### Crystals of space group Fmm2 that contain germanium: band gap and density from calculations

Let's start with the table. It holds the band gap and density of 14 crystals of space group Fmm2 that contain germanium, all computed with r2SCAN in the unnamed code.

| crystal | band gap (eV) | density (g/cm³) |
|---|---|---|
| Si3Ge4SnC8 | 1.887 | 5.21 |
| CdAg2GeSe2S2 | 0.536 | 5.24 |
| ZnAg2GeSe2S2 | 0.439 | 5.18 |
| Si9GeSn2 | 0.369 | 3.28 |
| Si9Ge2Sn | 0.355 | 3.14 |
| Si3Ge | 0.321 | 2.98 |
| Si3Ge4Sn | 0.276 | 4.45 |
| Ag2HgGeSe2S2 | 0.217 | 5.94 |
| SrCuGe3 | 0.000 | 6.14 |
| Ta2W3Si8Ge2 | 0.000 | 10.04 |
| Co2Ni2Si7Ge | 0.000 | 5.41 |
| SiGe4Sn3 | 0.000 | 5.23 |
| NiIr3Si2Ge2 | 0.000 | 12.61 |
| BaCuGe3 | 0.000 | 6.56 |

The density is highest for NiIr3Si2Ge2 (12.61 g/cm³) and lowest for Si3Ge (2.98 g/cm³). If you sort by band gap, the density tends to drop as you go along. It is a tendency, not a strict rule.

Not every pair fits. For Si3Ge4SnC8 the band gap is 1.887 eV and for Si3Ge it is 0.321 eV, so Si3Ge4SnC8 is ahead there. Its density, however, is higher: 5.21 g/cm³ for Si3Ge4SnC8, 2.98 g/cm³ for Si3Ge. Group the crystals into those that contain tin, 5 of them, and the others. The mean density is 4.26 g/cm³ for the first group and 6.68 g/cm³ for the second.

These results say nothing about whether every crystal here can be made. Some are known only on paper.